The minimum direct gaps of 13 crystals of three elements have been calculated with HSE06@PBE, using GPAW 26.7.0. The results are collected in the following table. Prior to these calculations, all structures were relaxed with PBEsol. The mean atomic mass is included for reference and follows from the formula rather than from the calculations.

```
crystal   structure  minimum direct gap (eV)  mean atomic mass (u)
LiPO3          R-3c                     6.25                    17
Na2SO4         Fddd                     7.01                    20
ZnSiN2         P3m1                     2.23                    30
Y2Si2O7        C2/m                     6.69                    31
Mg6SiGe2       Immm                     0.87                    35
TaAlO4         Pbcn                     5.32                    45
Mg4Se3S          Pm                     3.73                    46
ZrSn3S8        R-3m                     1.60                    59
Al4Sb3P       P-43m                     1.54                    63
Al4Sb3P        Pmm2                     1.24                    63
ZnCd3Se4         Pm                     1.57                    90
BaPI             Cc                     0.89                    98
InTlTe2      I4/mcm                     0.80                   144
```

A tendency is seen for the mean atomic mass to fall as the minimum direct gap rises: a larger minimum direct gap mostly goes with a lower mean atomic mass. Against the trend, a larger minimum direct gap is found for ZnCd3Se4 than for Mg6SiGe2 (1.57 eV and 0.87 eV), whereas the mean atomic mass of ZnCd3Se4 is higher: 90 u, compared with 35 u.